For 9 crystals of space group Pmmn that contain bromine, the following table gives the lattice parameter a, density and lattice parameter b. These values come from calculations with rev-vdW-DF2, carried out in VASP 6.6.1.

| crystal | a (Å) | density (g/cm³) | b (Å) |
|---|---|---|---|
| BiSBr | 4.14 | 5.81 | 5.5940 |
| LuSBr | 3.92 | 5.78 | 5.2572 |
| RhSBr | 3.57 | 5.43 | 4.6311 |
| CoSBr | 3.39 | 4.86 | 4.3944 |
| NiSBr | 3.37 | 4.75 | 4.7265 |
| CrBrO | 3.29 | 4.71 | 3.8518 |
| TiBrO | 3.36 | 4.43 | 4.0203 |
| GaSBr | 3.55 | 4.36 | 5.0862 |
| CrSBr | 3.52 | 4.12 | 4.7079 |

The table suggests that the lattice parameter b follows the lattice parameter a in the same direction, so that a larger lattice parameter a generally goes along with a larger lattice parameter b. A counterexample is provided by RhSBr, whose lattice parameter a of 3.57 Å is larger than the 3.37 Å of NiSBr, while its lattice parameter b (4.6311 Å) is nevertheless smaller than the 4.7265 Å of NiSBr. The two ends of the table in lattice parameter a are BiSBr, with 4.14 Å, and CrBrO, with 3.29 Å, the former having the largest lattice parameter a and the latter the smallest lattice parameter a.